### Crystals that contain oxygen: mean nearest-neighbour distance and band gap

The table lists mean nearest-neighbour distance and band gap for 9 crystals that contain oxygen, calculated with RPBE+U in VASP 6.6.1. Mean atomic mass is taken from the formula alone.

```
crystal	mean nearest-neighbour distance (Å)	band gap (eV)	mean atomic mass (u)
HfSnO4 (R-3m)	2.2047	2.0	60.2
ZrHfGe2O8 (I-4m2)	1.8369	4.1	45.2
ZrHfTi2O8 (I-4m2)	1.8874	3.6	41.1
ZnO (P4_2/mmc)	2.0223	0.0	40.7
CuO (P4_2/mmc)	1.9760	0.0	39.8
ZrHfSi2O8 (I-4m2)	1.7321	4.6	37.8
CuScO2 (P4/mmm)	2.0697	0.0	35.1
AlCuO2 (P4mm)	1.9774	0.0	30.6
ZnCO3 (R-3c)	1.4683	4.1	25.1
```

A larger band gap generally goes with a smaller mean nearest-neighbour distance here, though not in every case. One exception: the band gap of HfSnO4 is larger than that of CuO, 2.0 eV against 0.0 eV, yet its mean nearest-neighbour distance, 2.2047 Å, is larger than 1.9760 Å.